The table lists the effective electron mass and minimum direct gap of 11 crystals of three elements, calculated with PBE+U in SIESTA. All calculations use structures relaxed earlier with PBE. Mean atomic masses are taken from the formula and were not calculated.

```
crystal         structure  electron mass (mₑ)  mean atomic mass (u)  minimum direct gap (eV)
GeSnO4             Pmn2_1                0.15                  42.6                     0.43
MgPbO3                R3c                0.28                  55.9                     0.90
TiGeO4             Pmn2_1                0.50                  30.7                     1.75
MgTiO3   cubic perovskite                0.31                  24.0                     2.26
SiGeO4             Pmn2_1                0.34                  27.5                     2.34
HfMnO3                R-3                0.43                  56.3                     3.89
TiGe2O6                C2                1.27                  32.1                     4.03
MgTiO3               C2/m                1.51                  24.0                     4.12
SiGeO4                 C2                0.78                  27.5                     4.31
HfSiO4                 C2                0.67                  45.1                     5.07
Si2CO6               C222                0.97                  18.2                     6.22
```

MgTiO3 (C2/m) has the largest effective electron mass in the table (1.51 mₑ), and GeSnO4 has the smallest (0.15 mₑ). Crystals with a larger effective electron mass mostly have a larger minimum direct gap. TiGe2O6 runs against this: its effective electron mass is larger than that of HfSiO4 (1.27 mₑ against 0.67 mₑ), but its minimum direct gap is smaller (4.03 eV against 5.07 eV). The 4 crystals that contain titanium have a mean effective electron mass of 0.90 mₑ, the others one of 0.52 mₑ.